The table lists the band gap, effective electron mass and effective hole mass of 9 crystals of four elements, which we calculate with LAK in VASP 6.6.1. The calculations start from structures relaxed with r2SCAN.

```
crystal              band gap (eV)  electron mass (mₑ)  hole mass (mₑ)
HfSi3PbO9 (P-6c2)              4.1                1.53           1.172
AlIn2AsN4 (I-4)                0.6                0.62           1.479
Sr3Hf2SnO9 (P4/mmm)            4.1                0.45           1.357
YScIn2N4 (Pm)                  1.9                0.31           0.670
AlGa2BAs4 (Cm)                 1.0                0.29           0.198
Ba3HfSn2O9 (P4/mmm)            2.6                0.29           1.548
AlGa2BSb4 (Cm)                 0.3                0.22           0.121
CdHgSeS (P3m1)                 0.5                0.06           0.160
AlGaIn2Sb4 (Cm)                0.5                0.05           0.096
```

The effective electron mass and the band gap follow a common tendency, with a larger effective electron mass generally going with a larger band gap. Compared with Ba3HfSn2O9, AlIn2AsN4 has a larger effective electron mass (0.62 mₑ against 0.29 mₑ) but a smaller band gap (0.6 eV against 2.6 eV), contrary to the trend. The mean band gap is 3.6 eV among the 3 crystals that contain hafnium and 0.8 eV among the others.